**Band gap, effective electron mass and effective hole mass for a set of crystals that contain sulfur**

GPAW calculations at the PBE level gave the band gap, effective electron mass and effective hole mass of 12 crystals that contain sulfur shown in the table. Before the calculations, the structures were relaxed using LDA.

```
crystal,structure,band gap (eV),electron mass (mₑ),hole mass (mₑ)
NaAg2PS4,P-42c,1.5,0.261,1.17
Zn5CdTe2Se3S,Cm,1.0,0.113,0.26
ZrTiCd2S2O4,I4mm,0.9,0.360,1.06
Cs2RbTaS8,I-42m,0.9,0.786,1.46
ZrSnS4,Imma,0.4,0.497,0.62
MgHgS2,R3m,0.9,0.126,0.31
Zn8Cd2Te3Se4S3,Pm,0.8,0.113,0.38
Zn5CdTeSe3S2,Cm,0.9,0.125,0.29
AlInS3,P6_3/mmc,1.3,0.157,0.80
Zn4SeS3,P3m1,1.8,0.168,0.39
Zn8Cd2Te5Se4S,Pm,0.6,0.100,0.28
Zn8Cd2TeSe4S5,Pm,1.1,0.134,0.34
```

There is a tendency for the effective hole mass to be larger in crystals whose effective electron mass is larger. This does not hold for ZrSnS4 and NaAg2PS4: ZrSnS4 has the larger effective electron mass of the two, 0.497 mₑ compared with 0.261 mₑ, while its effective hole mass of 0.62 mₑ is smaller than the 1.17 mₑ of NaAg2PS4. The 6 crystals that contain selenium have a mean effective electron mass of 0.126 mₑ. For the others, the mean is 0.364 mₑ.

Not all of these crystals are necessarily possible to make, and this is not shown by calculations of this kind. Some exist only on paper.